# Calculated gap between filled and empty levels and maximum atomic spin moment for point defects in crystals that contain oxygen

Here are 8 point defects in crystals that contain oxygen with their gap between filled and empty levels and maximum atomic spin moment. The values come from r2SCANh calculations run in the unnamed code.

| crystal | crystal structure | defect | gap between filled and empty levels (eV) | max. spin moment of an atom (μB) |
|---|---|---|---|---|
| ZnAg2SiO4 | Pc | Au-doped, cell of 32 atoms | 0.9 | 0.30 |
| CrIn2TeO8 | Cmmm | F-doped, cell of 24 atoms | 1.4 | 2.51 |
| HfO2 | P2_1/c | As-doped, cell of 24 atoms | 1.8 | 0.43 |
| ScTaO4 | P2/c | 25% Ir | 1.1 | 0.96 |
| Si2N2O | Cmc2_1 | W-doped, cell of 60 atoms | 2.6 | 0.89 |
| SrTiO3 | I4/mcm | K-doped, cell of 40 atoms | 0.3 | 0.43 |
| GeNi2O4 | spinel | Br-doped, cell of 28 atoms | 0.8 | 1.72 |
| LiLa2FeO6 | R-3 | Rh-doped, cell of 40 atoms | 1.1 | 2.62 |

Rh-doped LiLa2FeO6 has the largest maximum atomic spin moment in the table at 2.62 μB, and Au-doped ZnAg2SiO4 the smallest at 0.30 μB. Maximum atomic spin moment and gap between filled and empty levels show no clear connection in this set of crystals.